### Computed values of density of states near the Fermi level and maximum atomic spin moment for point defects in crystals that contain boron

The following table contains density of states near the Fermi level and maximum atomic spin moment for 10 point defects in crystals that contain boron. The values were calculated with VASP 6.6.1 at the PBEsol level.

```
crystal    crystal structure                                             defect  DOS within 0.4 eV of the Fermi level (states/eV per atom)  max. spin moment of an atom (μB)
Fe2CoNiB4                 Pm                                             25% Cu                                                        0.5                             0.000
AlFe2B2                 Cmmm                                              10% N                                                        0.5                             1.113
CoB                     Pnma                                             25% Fe                                                        0.6                             0.856
Mn2AlB2                 Cmmm                                             20% Pb                                                        0.6                             0.446
Fe3CoB4                 Amm2                         Mn-doped, cell of 24 atoms                                                        0.7                             1.781
CoNi3B2                 Fmm2                                           16.7% Fe                                                        0.8                             1.648
Fe6Ge2B                P-62m                Fe-on-Ge antisite, cell of 27 atoms                                                        0.8                             2.329
Fe3NiB2                 Cmcm                         Zn-doped, cell of 24 atoms                                                        0.8                             1.819
Co3NiB2                 Cmmm  Ni-on-Co antisite (site 3 of 3), cell of 36 atoms                                                        1.0                             1.021
Co23B6                 Fm-3m                        B vacancy, cell of 28 atoms                                                        1.1                             1.872
```

The largest maximum atomic spin moment in the table is found for the Fe-on-Ge antisite in Fe6Ge2B (2.329 μB), the smallest for Fe2CoNiB4 with 25% Cu (0.000 μB). Crystals with a higher density of states near the Fermi level tend to have a larger maximum atomic spin moment as well.

An exception is formed by the Ni-on-Co antisite in Co3NiB2 and Mn-doped Fe3CoB4: the density of states near the Fermi level of the Ni-on-Co antisite in Co3NiB2 (1.0 states/eV per atom) is higher than that of Mn-doped Fe3CoB4 (0.7 states/eV per atom), yet its maximum atomic spin moment (1.021 μB) is smaller than that of Mn-doped Fe3CoB4 (1.781 μB). The tendency is likewise not followed by CoB with 25% Fe and AlFe2B2 with 10% N. The higher density of states near the Fermi level is found for CoB with 25% Fe (0.6 states/eV per atom, compared with 0.5 states/eV per atom for AlFe2B2 with 10% N), while the maximum atomic spin moment of CoB with 25% Fe, 0.856 μB, is smaller than that of AlFe2B2 with 10% N, 1.113 μB.